What follows is a table of volumes per atom for 12 crystals that contain magnesium, computed with MACE at the MACE-MPA-0 level. The mean atomic mass in the table is not a result of the calculations but follows directly from the chemical formula.

```
crystal             volume per atom (Å³)  mean atomic mass (u)
MgCdPb2O4 (Pm)                    19.779                 76.89
Mg5Pb (R32)                       23.979                 54.79
MgCu2O4 (I4_1/amd)                12.129                 30.77
Mg2Zn5CdO8 (Cm)                   12.850                 38.49
CaMg2Ni3H9 (P-3m1)                 7.933                 18.26
Mg2ZnHgO4 (I4mm)                  11.857                 47.32
MgSO4 (Cmcm)                      11.484                 20.06
MgZnCd2S3O (Pm)                   22.002                 53.34
MgZnSn4O10 (Amm2)                 13.473                 45.28
Mg6Sb3As (R-3m)                   28.353                 58.60
BaMgPt6O8 (Pm-3)                  12.680                 91.26
MgHgPb2As4 (I-4)                  30.441                117.37
```

In general, the mean atomic mass follows the volume per atom: where the volume per atom is larger, the mean atomic mass is usually higher too. One departure from this trend is MgZnCd2S3O: its volume per atom of 22.002 Å³ is larger than that of BaMgPt6O8 (12.680 Å³), yet its mean atomic mass, 53.34 u, is lower than the 91.26 u of BaMgPt6O8.